**Computed surface energy and mean nearest-neighbour distance for films with (010) faces that contain arsenic**

In UPET, with PET-MAD-S 1.6, the surface energy and mean nearest-neighbour distance were calculated for 14 films with (010) faces that contain arsenic, and the table reports the results.

| crystal | crystal structure | film | surface energy (J/m²) | mean nearest-neighbour distance (Å) |
|---|---|---|---|---|
| Ba2ZnAsN(010) | P2_1/m | 4.1 Å | 0.5 | 2.1753 |
| GaNiPdAs(010) | Pmn2_1 | 11.3 Å | 1.3 | 2.3965 |
| GaAlAs2(010) | Cm | 4.0 Å | 0.6 | 2.3982 |
| AlIn2As2P(010) | Cm | 4.2 Å | 0.6 | 2.4166 |
| GaIn2AsP2(010) | Cc | 6.2 Å | 0.7 | 2.4217 |
| Ga3AlAs4(010) | Cm | 9.9 Å | 0.6 | 2.4344 |
| Ga5InAs6(010) | Cm | 18.2 Å | 0.6 | 2.4587 |
| TaNb3AsP3(010) | Cm | 6.7 Å | 2.6 | 2.4640 |
| Nb2AsP(010) | Imm2 | 6.9 Å | 2.5 | 2.5113 |
| AlIn3As4(010) | Cm | 6.3 Å | 0.7 | 2.5402 |
| HfMoAs4(010) | Cm | 6.7 Å | 1.5 | 2.5424 |
| Ga3Bi2As(010) | Imm2 | 13.0 Å | 0.4 | 2.5592 |
| GaIn2SbAs2(010) | Imm2 | 6.4 Å | 0.6 | 2.5686 |
| GaIn2Sb2As(010) | Imm2 | 11.4 Å | 0.3 | 2.7798 |

Among these crystals, GaIn2Sb2As(010) has the largest mean nearest-neighbour distance, at 2.7798 Å, while Ba2ZnAsN(010) has the smallest, at 2.1753 Å. In this table, the surface energy and the mean nearest-neighbour distance show no clear relation.